### Calculated longitudinal speed of sound, Poisson's ratio and density of states near the Fermi level for crystals that contain tungsten

Below are 17 crystals that contain tungsten. For each one, the table gives longitudinal speed of sound, Poisson's ratio and density of states near the Fermi level. The values come from PBEsol calculations in VASP.

| crystal | structure | longitudinal speed of sound (km/s) | Poisson's ratio | DOS within 0.2 eV of the Fermi level (states/eV per atom) |
|---|---|---|---|---|
| WPb2 | P6_222 | 3.239 | 0.343 | 0.627 |
| TaW | CsCl type | 4.504 | 0.363 | 0.684 |
| CuPt2W | P4/mmm | 4.747 | 0.298 | 0.438 |
| TiAlCuW | F-43m | 4.868 | 0.382 | 0.886 |
| Pt2W | Immm | 5.031 | 0.291 | 0.550 |
| Al6CuW | P4/mmm | 5.243 | 0.391 | 0.636 |
| W3SiC4 | P-43m | 5.735 | 0.374 | 0.495 |
| NiRuWMo | Pmm2 | 5.759 | 0.334 | 0.942 |
| WP | I4_1md | 5.845 | 0.296 | 0.527 |
| Ta2WN3 | P-6 | 5.971 | 0.316 | 0.371 |
| Al4CuW | I4/mmm | 6.160 | 0.238 | 0.149 |
| WSiGe | P4/mmm | 6.332 | 0.187 | 0.185 |
| NiW2B2 | Immm | 6.543 | 0.251 | 0.304 |
| Ta2WMoC4 | Pmm2 | 6.769 | 0.261 | 0.538 |
| Ta2WCN2 | P3m1 | 6.835 | 0.220 | 0.113 |
| RuWO5 | Amm2 | 7.103 | 0.315 | 0.245 |
| WMo3N4 | P-6m2 | 8.004 | 0.244 | 0.360 |

Poisson's ratio and density of states near the Fermi level tend to go together. Where the Poisson's ratio is higher, the density of states near the Fermi level is usually higher too. Ta2WN3 and Pt2W are one exception. The Poisson's ratio of Ta2WN3 is higher (0.316 against 0.291). But its density of states near the Fermi level is lower (0.371 states/eV per atom against 0.550 states/eV per atom).

Compare also RuWO5 with Ta2WMoC4. The Poisson's ratio is higher for RuWO5 (0.315) than for Ta2WMoC4 (0.261). The density of states near the Fermi level of RuWO5 (0.245 states/eV per atom) is nevertheless lower than that of Ta2WMoC4 (0.538 states/eV per atom). Al6CuW has the highest Poisson's ratio, at 0.391. WSiGe has the lowest, at 0.187.